We ran PET-MAD-S 1.6 calculations in UPET for 18 crystals with the fluorite structure, and the table gives their maximum zone-centre phonon frequency without LO shift, minimum optical phonon frequency, lattice parameter a and density.

```
crystal,"max. phonon at Γ, no LO shift (cm⁻¹)",min. optical phonon at Γ (cm⁻¹),a (Å),density (g/cm³)
GePb2,91,59.56,7.1676,8.78
AuSb2,96,81.13,6.8250,9.20
PtPb2,102,95.23,6.7681,13.06
CaCl2,200,156.78,6.7003,2.45
PtSn2,137,129.02,6.4791,10.56
TiSi2,294,213.33,5.9133,3.34
LiGa2,432,103.76,5.8720,4.80
LaN2,314,296.90,5.7596,5.80
LaH2,933,817.28,5.6732,5.13
ThO2,444,268.35,5.6034,9.97
CaF2,316,244.70,5.4514,3.20
CaH2,952,725.13,5.3852,1.79
CdF2,310,228.33,5.3826,6.41
CoSi2,306,302.09,5.3092,5.11
SnO2,546,310.04,5.0758,7.65
HfO2,599,227.19,5.0535,10.83
MgF2,414,272.07,4.9167,3.48
TiH2,1326,1150.52,4.4253,3.82
```

No crystal here exceeds the minimum optical phonon frequency of TiH2, which is 1150.52 cm⁻¹, and none falls below that of GePb2, which is 59.56 cm⁻¹. There is a tendency for the maximum zone-centre phonon frequency without LO shift to be higher in crystals whose minimum optical phonon frequency is higher. CoSi2 and HfO2 go against this. The minimum optical phonon frequency is 302.09 cm⁻¹ for CoSi2 and 227.19 cm⁻¹ for HfO2, while the maximum zone-centre phonon frequency without LO shift is 306 cm⁻¹ for CoSi2 and 599 cm⁻¹ for HfO2, so CoSi2 has the lower maximum zone-centre phonon frequency without LO shift despite its higher minimum optical phonon frequency. CdF2 and LiGa2 also go against the tendency. The minimum optical phonon frequency of CdF2 is higher, at 228.33 cm⁻¹ compared with 103.76 cm⁻¹ for LiGa2, but its maximum zone-centre phonon frequency without LO shift is lower, with 310 cm⁻¹ against 432 cm⁻¹.